Below are electron affinity and band gap of 8 sheets that contain tellurium. All values were calculated with r2SCAN using VASP. Before the calculations, each structure was relaxed using PBE+D3(BJ).

```
crystal,form,electron affinity (eV),band gap (eV)
CdMoTeO6,2 layers,4.99,3.396
Sc2Te3,3 layers,4.92,0.560
CrGeTe3,2 layers,4.56,0.528
PtTe2,"turned 180°, Te over Te",4.30,0.439
Sb2Te3,3 layers,4.23,0.310
InTe,2 layers,4.05,1.228
MnBiSbTe4,2 layers,3.94,0.560
TeO2,single layer,3.32,2.917
```

The band gap and the electron affinity do not follow each other in any clear way here. CdMoTeO6 has the largest electron affinity in the table, 4.99 eV, and TeO2 the smallest, 3.32 eV.